This table lists the ionisation energy and band gap of 21 films with (100) faces. The values were calculated with LDA in CP2K 2026.2.

| crystal | crystal structure | film | ionisation energy (eV) | band gap (eV) |
|---|---|---|---|---|
| SiO2(100) | rutile | 8.5 Å | 9.1 | 4.91 |
| ZrO2(100) | P4_2/nmc | 3.6 Å | 6.4 | 3.48 |
| BSbO4(100) | I-4 | 4.8 Å | 6.4 | 3.26 |
| SiGeO4(100) | P-42_1m | 6.5 Å | 8.9 | 3.24 |
| MgZnGe3O8(100) | – | 10 Å, Zn at the surface | 7.2 | 3.20 |
| RbPC2N2(100) | – | 9 Å, P at the surface | 5.3 | 2.88 |
| TiO2(100) | Pbcn | 6.8 Å | 8.1 | 2.53 |
| SiGe5(100) | Imm2 | 6.0 Å, H-capped | 4.3 | 1.49 |
| HgSO4(100) | Pmn2_1 | 13.1 Å | 7.8 | 1.47 |
| AlGaInN3(100) | P2_1 | 9.8 Å | 5.7 | 1.40 |
| Zn5TeS4(100) | I-4m2 | 5.8 Å | 5.1 | 1.20 |
| GaInSeS(100) | Pmn2_1 | 7.7 Å | 5.8 | 1.11 |
| GeSn(100) | Pmma | 6.5 Å, H-capped | 4.4 | 1.08 |
| SiGe4(100) | C2/m | 11.4 Å, H-capped | 4.4 | 1.05 |
| Al3AsP2(100) | Pmn2_1 | 9.9 Å | 5.7 | 0.89 |
| Si2Ge2SnC(100) | Imm2 | 3.8 Å | 5.1 | 0.88 |
| In3As2P(100) | C2 | 12.6 Å | 5.1 | 0.69 |
| SiGe(100) | Iba2 | 6.8 Å, H-capped | 4.0 | 0.61 |
| GePbTe2(100) | – | 12 Å, Pb at the surface | 4.2 | 0.61 |
| GaIn2N3(100) | Cmc2_1 | 15.6 Å | 5.5 | 0.52 |
| Sc2GeTe2Se2(100) | Imm2 | 8.3 Å | 4.8 | 0.39 |

The columns for ionisation energy and band gap show a trend. The band gap mostly increases as the ionisation energy increases. The trend does not hold for GaIn2N3(100) and SiGe5(100). GaIn2N3(100) has an ionisation energy of 5.5 eV, while SiGe5(100) has 4.3 eV. However, GaIn2N3(100) has a band gap of 0.52 eV, which is smaller than the 1.49 eV of SiGe5(100). The tendency also fails for GaInSeS(100) and RbPC2N2(100). GaInSeS(100) has an ionisation energy of 5.8 eV, while RbPC2N2(100) has 5.3 eV. So GaInSeS(100) has the higher ionisation energy. Its band gap is smaller, though, with 1.11 eV against 2.88 eV for RbPC2N2(100). I split the table into two groups. The 7 crystals that contain oxygen have a mean ionisation energy of 7.7 eV. For the rest, the mean is 5.0 eV. Of all crystals in the table, SiO2(100) has the highest ionisation energy, at 9.1 eV. SiGe(100) has the lowest ionisation energy, at 4.0 eV.